## Volume per atom and density for a set of elemental crystals

Listed below are 12 elemental crystals together with their volume per atom and density, as calculated in VASP at the LDA level.

| crystal | structure | volume per atom (Å³) | density (g/cm³) |
|---|---|---|---|
| Sn | I4/mmm | 25.80 | 7.64 |
| Sc | P6_3/mmc | 22.58 | 3.31 |
| Sn | R-3m | 29.69 | 6.64 |
| Ho | fcc | 27.65 | 9.90 |
| Si | P6_3/mmc | 19.70 | 2.37 |
| C | P6/mmm | 8.75 | 2.28 |
| Bi | Pm-3m | 32.74 | 10.60 |
| H | diamond | 3.34 | 0.50 |
| B | Fmmm | 6.51 | 2.76 |
| Mo | Pm-3m | 16.81 | 9.48 |
| Bi | fcc | 29.59 | 11.73 |
| Al | Pm-3n | 16.23 | 2.76 |

As a general trend, a crystal with a higher density tends to have a larger volume per atom too. The trend does not hold for Ho and Sn (R-3m). Although the density of Ho is higher (9.90 g/cm³ against 6.64 g/cm³), its volume per atom of 27.65 Å³ is smaller than the 29.69 Å³ of Sn (R-3m). Recall that density equals mean atomic mass over volume per atom. For a mass in u and a volume in Å³, the factor 1.6605 converts the result to g/cm³. Of the crystals listed, Bi (Pm-3m) has the largest volume per atom (32.74 Å³) and H the smallest (3.34 Å³).